The table lists the Debye temperature, elastic constant C12, linear thermal expansion coefficient at 300 K and Poisson's ratio of 8 crystals of space group P-43m that contain phosphorus, as calculated with PET-OMAD-S in UPET 0.3.1.

| crystal | elastic Debye temperature (K) | C12 (GPa) | linear thermal expansion at 300 K (×10⁻⁶/K) | Poisson's ratio |
|---|---|---|---|---|
| InB3P4 | 580 | 87 | 3 | 0.2627 |
| Al4As3P | 391 | 54 | 4 | 0.2762 |
| B4SbP3 | 716 | 85 | 3 | 0.1927 |
| Ga3InP4 | 357 | 58 | 5 | 0.2785 |
| Al4Sb3P | 305 | 44 | 4 | 0.2799 |
| Al3GaP4 | 477 | 62 | 3 | 0.2755 |
| Ga4Sb3P | 264 | 41 | 7 | 0.2667 |
| In4Sb3P | 198 | 39 | 6 | 0.3168 |

Of all entries, In4Sb3P has the highest Poisson's ratio, at 0.3168, while B4SbP3 has the lowest, at 0.1927. Crystals with a higher Poisson's ratio tend to have a lower Debye temperature. An exception is found in Al4As3P and Ga4Sb3P: the Poisson's ratio of Al4As3P is higher (0.2762 against 0.2667), yet its Debye temperature is higher (391 K against 264 K). Although InB3P4 and Ga4Sb3P have almost equal Poisson's ratios (0.2627 and 0.2667), their Debye temperatures are clearly different, at 580 K and 264 K.